# Table of volume per atom and longitudinal speed of sound for crystals of space group Cmmm

The table below gives the volume per atom and longitudinal speed of sound of 10 crystals of space group Cmmm. I calculated all values with PET-OMat-S in UPET 0.3.1.

```
crystal    volume per atom (Å³)  longitudinal speed of sound (km/s)
YAl3N4                   10.104                                 9.1
TiNbRu2O8                11.199                                 7.5
MnCr5                    11.480                                 6.6
Ta2NiO6                  11.698                                 6.0
Al4Ni3Pt                 12.718                                 5.6
Al4CuAg                  17.944                                 5.4
NbW3                     16.621                                 5.0
In3CoNi2                 17.486                                 4.5
Cu2PbO3                  14.039                                 4.4
CoNiPt2                  13.372                                 4.4
```

- The volume per atom ranges from 10.104 Å³ for YAl3N4 to 17.944 Å³ for Al4CuAg.
- Crystals with a higher longitudinal speed of sound mostly have a smaller volume per atom.
- Al4CuAg does not fit this tendency: its longitudinal speed of sound is higher than that of CoNiPt2 (5.4 km/s against 4.4 km/s), yet its volume per atom is larger (17.944 Å³ against 13.372 Å³).